Below are the band gaps of 6 crystals with the half-Heusler structure. They were calculated, not measured. The method was HSEsol, and the program was the unnamed code. Each crystal structure was first relaxed with PBE. The present values were calculated afterwards. Mean atomic masses come from the formulas alone. No calculation was needed for them.

```json
[
  {"crystal": "ZrCoAs", "mean atomic mass (u)": 75, "band gap (eV)": 1.812},
  {"crystal": "YNiSb", "mean atomic mass (u)": 90, "band gap (eV)": 0.428},
  {"crystal": "LuPtBi", "mean atomic mass (u)": 193, "band gap (eV)": 0.000},
  {"crystal": "YPtSb", "mean atomic mass (u)": 135, "band gap (eV)": 0.615},
  {"crystal": "DyPtBi", "mean atomic mass (u)": 189, "band gap (eV)": 0.000},
  {"crystal": "LaPtBi", "mean atomic mass (u)": 181, "band gap (eV)": 0.000}
]
```

The 3 crystals that contain bismuth have a mean band gap of 0.000 eV. The others have a mean of 0.952 eV. Crystals with a larger band gap mostly have a lower mean atomic mass. YPtSb and YNiSb go against this tendency. YPtSb has the larger band gap, 0.615 eV against 0.428 eV. Yet its mean atomic mass is higher, 135 u against 90 u.